### Computed gap between filled and empty levels, maximum atomic spin moment, maximum shift of a host atom and defect formation energy in a set of point defects in crystals that contain manganese

Listed here are 8 point defects in crystals that contain manganese together with their gap between filled and empty levels, maximum atomic spin moment, maximum shift of a host atom and defect formation energy. The values were computed with PBEsol in the unnamed code.

| crystal | crystal structure | defect | gap between filled and empty levels (eV) | max. spin moment of an atom (μB) | max. shift of a host atom (Å) | defect formation energy (eV) |
|---|---|---|---|---|---|---|
| Li2V2MnFeO8 | C2/m | O vacancy (next to 1 Fe, 1 Li and 1 V), cell of 41 atoms | 0.00 | 3.792 | 0.1 | 5.3 |
| MgMnCr4Se8 | F-43m | Cr vacancy, cell of 27 atoms | 0.00 | 3.974 | 0.1 | 2.3 |
| Mn2FeCuO6 | R3 | O vacancy (3-fold site), cell of 39 atoms | 0.00 | 3.305 | 0.2 | 3.6 |
| MgMn4O6 | P-1 | O vacancy (site 3 of 3), cell of 32 atoms | 0.35 | 3.742 | 0.2 | 4.4 |
| MnNiHO3 | Cmc2_1 | Mn vacancy, cell of 23 atoms | 0.02 | 2.430 | 0.3 | 3.7 |
| MnZnAl4Te8 | C2 | Li interstitial, cell of 29 atoms | 0.00 | 3.854 | 0.3 | −0.7 |
| Mn2O3 | Ia-3 | Mn vacancy (site 1 of 2), cell of 39 atoms | 0.17 | 3.325 | 0.4 | −2.3 |
| MnCdTe2 | Cm | Te vacancy (next to 1 Cd and 3 Mn), cell of 31 atoms | 0.78 | 4.215 | 1.3 | 3.1 |

In general, the gap between filled and empty levels is larger where the maximum shift of a host atom is larger. The Mn vacancy in MnNiHO3 and the O vacancy in MgMn4O6 do not follow the tendency. The maximum shift of a host atom is 0.3 Å for the Mn vacancy in MnNiHO3 and 0.2 Å for the O vacancy in MgMn4O6, so larger for the Mn vacancy in MnNiHO3, while the gap between filled and empty levels of the Mn vacancy in MnNiHO3 (0.02 eV) is smaller than that of the O vacancy in MgMn4O6 (0.35 eV). The defects are neutral, and their energies refer to atoms exchanged with the pure elements.